# Calculated Poisson's ratio, estimated Vickers hardness and longitudinal speed of sound of crystals that contain boron

For 11 crystals that contain boron, the table lists Poisson's ratio, estimated Vickers hardness and longitudinal speed of sound as calculated at the MACE-MPA-0 level in MACE. The mean atomic mass is not a calculated result but follows directly from the formula.

| crystal | Poisson's ratio | estimated Vickers hardness (GPa) | mean atomic mass (u) | longitudinal speed of sound (km/s) |
|---|---|---|---|---|
| B6P5N (P31m) | 0.2419 | 15 | 19.48 | 9.9 |
| Ga3InB2P6 (C2) | 0.2751 | 6 | 44.29 | 5.7 |
| AlGa3InBP6 (P1) | 0.2838 | 6 | 45.64 | 5.9 |
| AlB3P2N2 (P3m1) | 0.2928 | 13 | 18.67 | 9.6 |
| Al4B2As5P (Cm) | 0.3090 | 5 | 44.59 | 5.7 |
| Al3BSb2As2 (Amm2) | 0.3143 | 4 | 60.64 | 4.8 |
| B4SbAsP2 (Pmm2) | 0.3160 | 10 | 37.73 | 7.4 |
| B8Sb4As3P (I-4m2) | 0.3212 | 8 | 51.83 | 6.1 |
| InB5Sb4P2 (P3m1) | 0.3304 | 6 | 59.82 | 5.6 |
| GaIn2B2Sb5 (Imm2) | 0.3342 | 3 | 92.98 | 3.8 |
| Al2In4B2Sb7As (Amm2) | 0.3346 | 3 | 91.38 | 3.8 |

Of all entries, Al2In4B2Sb7As shows the highest Poisson's ratio (0.3346) and B6P5N the lowest (0.2419). As a rule, a higher mean atomic mass goes with a higher Poisson's ratio in this table, with some exceptions. AlGa3InBP6 and B4SbAsP2 go against this: AlGa3InBP6 has the higher mean atomic mass of the two (45.64 u against 37.73 u), yet its Poisson's ratio is lower (0.2838 against 0.3160). Another case I noted: the mean atomic mass of Ga3InB2P6 is higher than that of AlB3P2N2 (44.29 u and 18.67 u), while its Poisson's ratio, at 0.2751, is lower than the 0.2928 I obtained for AlB3P2N2. Averaged over the 6 crystals that contain antimony, the Poisson's ratio is 0.3251. For the rest it is 0.2805.